**Crystals that contain boron: effective hole mass and minimum direct gap**

Listed below are the effective hole mass and minimum direct gap of 10 crystals that contain boron. The numbers come from calculations with LDA as the method and SIESTA as the code. Structural relaxation was not part of these runs. It had been done before, with r2SCAN. The mean atomic mass is given for reference and is obtained from the formula alone.

| crystal | structure | mean atomic mass (u) | hole mass (mₑ) | minimum direct gap (eV) |
|---|---|---|---|---|
| Y2In3BN6 | Cm | 51.4 | 1.163 | 0.9 |
| Sc3In4BN8 | P3m1 | 44.8 | 0.499 | 0.6 |
| AlIn2BN4 | Pm | 40.4 | 0.392 | 1.1 |
| Al2PbB2O7 | R32 | 32.9 | 3.629 | 4.4 |
| Si2BP | I-42d | 24.5 | 0.295 | 0.3 |
| Sc2AlBN4 | Pm | 23.0 | 0.650 | 2.0 |
| Sc2Al3BN6 | Cm | 22.1 | 3.625 | 3.0 |
| Al2B3P2N3 | Cm | 19.0 | 0.449 | 1.5 |
| B2PN | Pmn2_1 | 16.7 | 0.383 | 0.8 |
| AlBN2 | Pca2_1 | 16.5 | 0.649 | 4.5 |

The effective hole mass and the minimum direct gap move mostly in the same direction: a larger effective hole mass usually goes with a larger minimum direct gap. The effective hole mass of Y2In3BN6 is larger than that of Al2B3P2N3, 1.163 mₑ compared with 0.449 mₑ, and still its minimum direct gap is smaller: 0.9 eV for Y2In3BN6, 1.5 eV for Al2B3P2N3. Likewise, the effective hole mass of Sc3In4BN8 is larger than that of AlIn2BN4, with 0.499 mₑ against 0.392 mₑ, while the minimum direct gap of Sc3In4BN8 is smaller, at 0.6 eV against 1.1 eV. The 3 crystals that contain phosphorus have a mean effective hole mass of 0.376 mₑ, the others one of 1.515 mₑ.